**Computed maximum zone-centre phonon frequency without LO shift, shear modulus and minimum optical phonon frequency of selected crystals of four elements**

Below are the maximum zone-centre phonon frequency without LO shift, shear modulus and minimum optical phonon frequency of 11 crystals of four elements. All values were calculated with PET-OMat-S+D3(BJ) in UPET 0.3.1.

| crystal | max. phonon at Γ, no LO shift (cm⁻¹) | shear modulus (GPa) | min. optical phonon at Γ (cm⁻¹) |
|---|---|---|---|
| Al8Te2Se3S3 (Cm) | 456 | 12.82 | 23 |
| BiSbSe2I2 (P2_1/m) | 203 | 8.89 | 24 |
| Ga3TlGe4Te4 (Cm) | 276 | 20.04 | 29 |
| Pt2Sn2SeS7 (Cm) | 337 | 22.38 | 43 |
| AlGaIn2As4 (P-4m2) | 353 | 29.79 | 46 |
| InSb3Te4Se2 (Pm) | 174 | 17.89 | 49 |
| In4SeC2S (I-4) | 605 | 35.56 | 62 |
| Ti2BrN2Cl (Pmm2) | 633 | 34.57 | 78 |
| Al4Sb2AsP (I-42m) | 387 | 34.41 | 78 |
| YScGaN3 (P3m1) | 617 | 75.09 | 90 |
| Al2Ga3InN6 (Cm) | 748 | 99.34 | 103 |

The minimum optical phonon frequency of Al2Ga3InN6, 103 cm⁻¹, is the highest value in the table, and that of Al8Te2Se3S3, 23 cm⁻¹, is the lowest. The shear modulus and the minimum optical phonon frequency tend to rise together: a higher shear modulus usually goes with a higher minimum optical phonon frequency. Compared with InSb3Te4Se2, Pt2Sn2SeS7 has a higher shear modulus (22.38 GPa against 17.89 GPa) but a lower minimum optical phonon frequency (43 cm⁻¹ against 49 cm⁻¹), which runs against the trend. The 3 crystals that contain nitrogen have a mean minimum optical phonon frequency of 90 cm⁻¹, while the others have one of 44 cm⁻¹.